Electron affinity, mean nearest-neighbour distance, ionisation energy and minimum direct gap computed for sheets that contain tin

The electron affinity, mean nearest-neighbour distance, ionisation energy and minimum direct gap given here for 8 sheets that contain tin are results of r2SCAN calculations carried out with VASP 6.6.1.

| crystal | electron affinity (eV) | mean nearest-neighbour distance (Å) | ionisation energy (eV) | minimum direct gap (eV) |
|---|---|---|---|---|
| GeSnO4 | 5.21 | 1.955 | 8.8 | 3.8 |
| SiSn2S6 | 5.24 | 2.393 | 6.9 | 1.9 |
| ZrSn2Se3S3 | 5.71 | 2.593 | 6.5 | 1.2 |
| Pt2SnS6 | 4.70 | 2.408 | 6.4 | 2.1 |
| HfSn2Se6 | 5.56 | 2.694 | 6.2 | 1.2 |
| ZrHfSn2Se8 | 5.25 | 2.672 | 6.2 | 1.3 |
| PtSnSe4 | 4.72 | 2.554 | 5.8 | 1.5 |
| Pt2SnSe6 | 4.49 | 2.533 | 5.8 | 1.6 |

Where the minimum direct gap is larger, the mean nearest-neighbour distance is usually smaller. An exception is Pt2SnS6: its minimum direct gap is larger than that of SiSn2S6 (2.1 eV against 1.9 eV), yet its mean nearest-neighbour distance is larger (2.408 Å against 2.393 Å). HfSn2Se6 has the largest mean nearest-neighbour distance of the table, 2.694 Å, and GeSnO4 the smallest, 1.955 Å.